For 15 crystals of space group Cmcm, the product of resistivity and mean free path, phonon-limited resistivity at 300 K and mean nearest-neighbour distance were calculated with PBEsol, using the unnamed plane-wave code, and the results are collected in the following table.

| crystal | resistivity × mean free path (×10⁻¹⁶ Ω m²) | resistivity from phonons at 300 K (μΩ cm) | mean nearest-neighbour distance (Å) |
|---|---|---|---|
| KSn | 37.816 | 50.4 | 3.2580 |
| SrSi | 33.734 | 38.4 | 2.8428 |
| ZrSi2 | 24.928 | 15.7 | 2.5662 |
| CaGe | 24.412 | 33.5 | 2.8227 |
| TiGe | 23.632 | 30.8 | 2.5437 |
| TiSi2 | 21.250 | 15.8 | 2.4860 |
| Pt2W | 17.212 | 21.2 | 2.7241 |
| YSi | 17.072 | 23.2 | 2.7035 |
| ScGe | 15.401 | 20.0 | 2.6641 |
| ScSi | 14.669 | 17.4 | 2.5825 |
| Ir2W | 11.929 | 20.6 | 2.6920 |
| Cu2Pt | 11.631 | 3.5 | 2.5818 |
| NiCu2 | 10.427 | 2.6 | 2.4609 |
| AlAg2 | 10.156 | 6.3 | 2.7553 |
| WB | 7.004 | 13.3 | 2.0874 |

The phonon-limited resistivity at 300 K is highest for KSn, at 50.4 μΩ cm, and lowest for NiCu2, at 2.6 μΩ cm. In general, a higher phonon-limited resistivity at 300 K goes together with a larger product of resistivity and mean free path. YSi and ZrSi2 form an exception: with phonon-limited resistivity at 300 K values of 23.2 μΩ cm and 15.7 μΩ cm, the product of resistivity and mean free path of YSi (17.072 ×10⁻¹⁶ Ω m²) is smaller than that of ZrSi2 (24.928 ×10⁻¹⁶ Ω m²).